For 18 crystals with the cubic Laves structure, we calculated the formation energy, density and lattice parameter a with MACE-MPA-0, using MACE 0.3.16, and gathered the results in the table. The mean atomic mass is not a calculated result. It follows directly from each crystal's formula.

| crystal | mean atomic mass (u) | formation energy (eV/atom) | density (g/cm³) | a (Å) |
|---|---|---|---|---|
| Hf2Ta | 179.3 | 0.5161 | 14.55 | 7.8891 |
| RbBi2 | 167.8 | −0.2778 | 7.31 | 9.7082 |
| HfMo2 | 123.5 | −0.1766 | 11.44 | 7.5486 |
| HfCo2 | 98.8 | −0.3702 | 12.08 | 6.8814 |
| HfNi2 | 98.6 | −0.4767 | 11.79 | 6.9333 |
| NaAg2 | 79.6 | −0.1069 | 6.00 | 8.0831 |
| LuAl2 | 76.3 | −0.4882 | 6.54 | 7.7458 |
| NbCo2 | 70.3 | −0.1551 | 9.14 | 6.7406 |
| ZrCo2 | 69.7 | −0.3125 | 8.33 | 6.9334 |
| ZrNi2 | 69.5 | −0.4148 | 8.26 | 6.9497 |
| YCo2 | 68.9 | −0.1750 | 7.43 | 7.1781 |
| V2Mo | 65.9 | 0.0078 | 7.71 | 6.9844 |
| LaAl2 | 64.3 | −0.5029 | 4.76 | 8.1372 |
| TiCo2 | 55.2 | −0.3066 | 7.34 | 6.6944 |
| TiNi2 | 55.1 | −0.3475 | 7.22 | 6.7252 |
| MgCu2 | 50.5 | −0.1438 | 5.75 | 7.0448 |
| ScAl2 | 33.0 | −0.4888 | 2.99 | 7.5992 |
| Li2Mg | 12.7 | −0.0061 | 1.06 | 7.8139 |

Here density and mean atomic mass go hand in hand. Where the density is higher, the mean atomic mass is usually higher too. NbCo2 and RbBi2 go against this trend. NbCo2 has the higher density (9.14 g/cm³ against 7.31 g/cm³), yet its mean atomic mass is lower, at 70.3 u against 167.8 u. Despite its heavier atoms, RbBi2 falls behind NbCo2 in density. Each of its atoms occupies 38.125 Å³, against 12.761 Å³ in NbCo2, and since density is mean atomic mass divided by volume per atom, this is the whole story. V2Mo and NaAg2 break the pattern too: V2Mo has the higher density (7.71 g/cm³ against 6.00 g/cm³), yet its mean atomic mass is lower than that of NaAg2 (65.9 u against 79.6 u). NaAg2 is the less dense of the two even though its atoms are heavier. The reason is that they take up more room: 22.006 Å³ per atom against 14.196 Å³ for V2Mo. Density is mean atomic mass divided by volume per atom, so the extra volume more than cancels the extra mass. With 7.31 g/cm³ and 7.43 g/cm³, RbBi2 and YCo2 are almost twins in density. Their mean atomic mass is another matter: 167.8 u for RbBi2, 68.9 u for YCo2.